Table of mean nearest-neighbour distance and surface energy for films that contain silicon

Calculations with MACE-MPA-0 in MACE 0.3.16 give the mean nearest-neighbour distance and surface energy for each of the 14 films that contain silicon in the table.

| crystal | crystal structure | film | mean nearest-neighbour distance (Å) | surface energy (J/m²) |
|---|---|---|---|---|
| Lu2Si2O7(110) | C2/m | 10.6 Å | 1.74 | 1.04 |
| LaTaSi2O8(100) | I-4m2 | 6.9 Å | 1.74 | 0.48 |
| ThHfSi2O8(100) | I-4m2 | 6.9 Å | 1.74 | 0.73 |
| SiO2(100) | rutile | 8.5 Å | 1.75 | 0.98 |
| CrCoSi2(100) | P2_1 | 9.1 Å | 2.27 | 2.39 |
| CoNi2Si6(11-20) | P-3m1 | 5.7 Å | 2.30 | 1.34 |
| NiSi2(111) | fluorite | 9.3 Å | 2.31 | 1.13 |
| NiPdSi2(110) | Pmc2_1 | 8.8 Å | 2.32 | 1.31 |
| NiRuSi2(100) | P2_1 | 13.7 Å | 2.34 | 2.10 |
| TiSi(010) | Pnma | 10.9 Å | 2.45 | 1.95 |
| VWSi4(100) | C2/m | 3.9 Å | 2.48 | 2.11 |
| HfReSi(10-10) | P-62m | 6.0 Å | 2.55 | 2.79 |
| TiNbSi2(100) | Immm | 7.1 Å | 2.60 | 2.01 |
| Ta2WSi6(001) | C222 | 6.5 Å | 2.61 | 2.06 |

The surface energy ranges from 0.48 J/m² for LaTaSi2O8(100) to 2.79 J/m² for HfReSi(10-10). As a tendency, a higher surface energy goes with a larger mean nearest-neighbour distance. A few crystals may depart from it.

An exception can be seen in CrCoSi2(100) and TiSi(010). With a surface energy of 2.39 J/m² against 1.95 J/m², CrCoSi2(100) has the higher surface energy, and still its mean nearest-neighbour distance is smaller: 2.27 Å against 2.45 Å for TiSi(010). The 4 crystals that contain oxygen have a mean surface energy of 0.81 J/m². For the others, the mean is 1.92 J/m².